This table contains 19 crystals of four elements with their effective electron mass and volume per atom, calculated with r2SCAN+D3(BJ) in the unnamed code. Mean atomic masses are obtained from the formulas and are independent of the calculations.

| crystal | electron mass (mₑ) | volume per atom (Å³) | mean atomic mass (u) |
|---|---|---|---|
| H5C5SN3 (P-1) | 2.4 | 10.418 | 10 |
| TeH4CN2 (Pnma) | 1.1 | 13.593 | 21 |
| As2TeH4C (P2_1/c) | 1.0 | 19.393 | 37 |
| BaCaW2S8 (I-4) | 1.0 | 25.995 | 67 |
| BaPIO2 (Cmcm) | 1.0 | 22.622 | 65 |
| SeC2S2N2 (Pnma) | 0.8 | 19.206 | 28 |
| ZrTiSe2S2 (P3m1) | 0.8 | 22.341 | 60 |
| BiSbTe2S (R3m) | 0.5 | 30.570 | 124 |
| Na2Al3AgO6 (C2/c) | 0.5 | 9.694 | 28 |
| Sc2GaInO6 (R3) | 0.4 | 11.339 | 37 |
| LaLuAl2O6 (P-3m1) | 0.4 | 12.274 | 46 |
| Lu4TeSeC2 (R3m) | 0.4 | 24.840 | 116 |
| Cs4CdAsP (R3m) | 0.3 | 45.908 | 107 |
| SiGe2SnO8 (P-1) | 0.3 | 9.487 | 35 |
| AlGa2In3P6 (Cm) | 0.2 | 22.636 | 58 |
| Ag5PS4I2 (Amm2) | 0.2 | 23.602 | 79 |
| GaInSeS2 (Cmc2_1) | 0.2 | 23.332 | 66 |
| Bi3SbTe2Se4 (Cm) | 0.2 | 30.436 | 132 |
| Ag2SnSeS2 (Cmc2_1) | 0.1 | 25.115 | 80 |

A higher mean atomic mass mostly goes with a larger volume per atom. One exception: mean atomic mass is 37 u for Sc2GaInO6 and 28 u for SeC2S2N2, while volume per atom is 11.339 Å³ for Sc2GaInO6 and 19.206 Å³ for SeC2S2N2, so the volume per atom of Sc2GaInO6 is smaller despite its higher mean atomic mass. For the 5 entries that contain oxygen, the mean volume per atom is 13.083 Å³. It is 24.099 Å³ for all other entries.